Point defects in crystals that contain arsenic: outward shift of the neighbours and maximum shift of a host atom

The table below lists the outward shift of the neighbours and maximum shift of a host atom of 18 point defects in crystals that contain arsenic, all calculated with PBE in VASP.

<table>
<tr><th>crystal</th><th>crystal structure</th><th>defect</th><th>mean outward shift of neighbours (Å)</th><th>max. shift of a host atom (Å)</th></tr>
<tr><td>CoAgAs4</td><td>P2_1/c</td><td>Co vacancy, cell of 23 atoms</td><td>-0.2</td><td>1.657</td></tr>
<tr><td>In2SbAs</td><td>P3m1</td><td>In vacancy (next to 3 As and 1 Sb), +1% biaxial strain in the (0001) plane, cell of 35 atoms</td><td>-0.3</td><td>0.470</td></tr>
<tr><td>GaIn4AsP4</td><td>R3m</td><td>In vacancy (site 1 of 4), cell of 29 atoms</td><td>-0.3</td><td>0.444</td></tr>
<tr><td>CoAs3</td><td>Im-3</td><td>As vacancy, cell of 31 atoms</td><td>0.0</td><td>0.424</td></tr>
<tr><td>Ga3Sb2As</td><td>Imm2</td><td>Ga vacancy (next to 1 As and 3 Sb), cell of 29 atoms</td><td>-0.3</td><td>0.398</td></tr>
<tr><td>AlIn2SbAs2</td><td>I-4m2</td><td>Al-on-Sb antisite, −3% biaxial strain in the (001) plane, cell of 30 atoms</td><td>-0.1</td><td>0.226</td></tr>
<tr><td>ZrAs2</td><td>Pnma</td><td>As vacancy (8-fold site), cell of 23 atoms</td><td>-0.1</td><td>0.204</td></tr>
<tr><td>BaRu2As2</td><td>I4/mmm</td><td>Ru vacancy, cell of 24 atoms</td><td>-0.1</td><td>0.150</td></tr>
<tr><td>GaInAs2</td><td>P3m1</td><td>As-on-Ga antisite, cell of 36 atoms</td><td>0.1</td><td>0.141</td></tr>
<tr><td>GaIn2Sb2As</td><td>Pm</td><td>In-on-As antisite (next to 2 Ga and 2 In), cell of 24 atoms</td><td>0.1</td><td>0.141</td></tr>
<tr><td>GaAl3As4</td><td>Pm</td><td>Al vacancy (site 3 of 6), cell of 31 atoms</td><td>-0.1</td><td>0.136</td></tr>
<tr><td>Ga2SbAs</td><td>Pmm2</td><td>Sb-on-As antisite (site 2 of 2), cell of 24 atoms</td><td>0.1</td><td>0.133</td></tr>
<tr><td>AlAs</td><td>zinc blende</td><td>As-on-Al antisite, cell of 54 atoms</td><td>0.1</td><td>0.131</td></tr>
<tr><td>Al2Ga2As3P</td><td>P3m1</td><td>As-on-Al antisite (next to 1 As and 3 P), cell of 32 atoms</td><td>0.1</td><td>0.128</td></tr>
<tr><td>Ga5As3P2</td><td>I-4m2</td><td>Ga vacancy (next to 4 P), cell of 29 atoms</td><td>-0.1</td><td>0.127</td></tr>
<tr><td>Al2AsP</td><td>P3m1</td><td>As-on-P antisite, +1.2% biaxial strain in the (0001) plane, cell of 36 atoms</td><td>0.1</td><td>0.073</td></tr>
<tr><td>Ga2In3Sb2As3</td><td>R3m</td><td>In-on-Sb antisite (next to 3 Ga and 1 In), cell of 30 atoms</td><td>0.0</td><td>0.044</td></tr>
<tr><td>Al2GaSb2As</td><td>Pm</td><td>Al-on-Ga antisite (next to 3 As and 1 Sb), cell of 24 atoms</td><td>0.0</td><td>0.013</td></tr>
</table>

Looking at the maximum shift of a host atom, the extremes are the Co vacancy in CoAgAs4 at 1.657 Å and the Al-on-Ga antisite in Al2GaSb2As at 0.013 Å. There is a general tendency for the outward shift of the neighbours to be smaller where the maximum shift of a host atom is larger, with some exceptions. This does not hold for the As-on-Ga antisite in GaInAs2 and the Ga vacancy in Ga5As3P2: the maximum shift of a host atom of the As-on-Ga antisite in GaInAs2 is larger (0.141 Å compared with 0.127 Å), but its outward shift of the neighbours is larger, 0.1 Å against -0.1 Å. The As-on-Al antisite in Al2Ga2As3P and the Ga vacancy in Ga5As3P2 are close in maximum shift of a host atom (0.128 Å compared with 0.127 Å) while their outward shift of the neighbours values, 0.1 Å and -0.1 Å, are well apart.